**Table of mean nearest-neighbour distance and degree of spin polarisation near the Fermi level for crystals of three elements**

For 7 crystals of three elements I ran PBE calculations in VASP 6.6.1 to get the mean nearest-neighbour distance and degree of spin polarisation near the Fermi level. The values are in the table.

```
crystal            mean nearest-neighbour distance (Å)  degree of spin polarisation (%)
FeCo4Ni3 (P-4m2)                                 2.480                               70
Mn2SiGe (P2_1)                                   2.328                               41
Al3Co2Cu3 (P-6m2)                                2.381                                4
MnFePd2 (I-4m2)                                  2.688                               60
CeIn5Rh (P4/mmm)                                 2.932                               48
MnCdTe2 (P-3m1)                                  2.958                               12
TiNbN2 (P-6m2)                                   2.189                               19
```

Of all rows, MnCdTe2 shows the largest mean nearest-neighbour distance, at 2.958 Å. The smallest mean nearest-neighbour distance belongs to TiNbN2, at 2.189 Å. I find no clear relation between the degree of spin polarisation near the Fermi level and the mean nearest-neighbour distance in this table.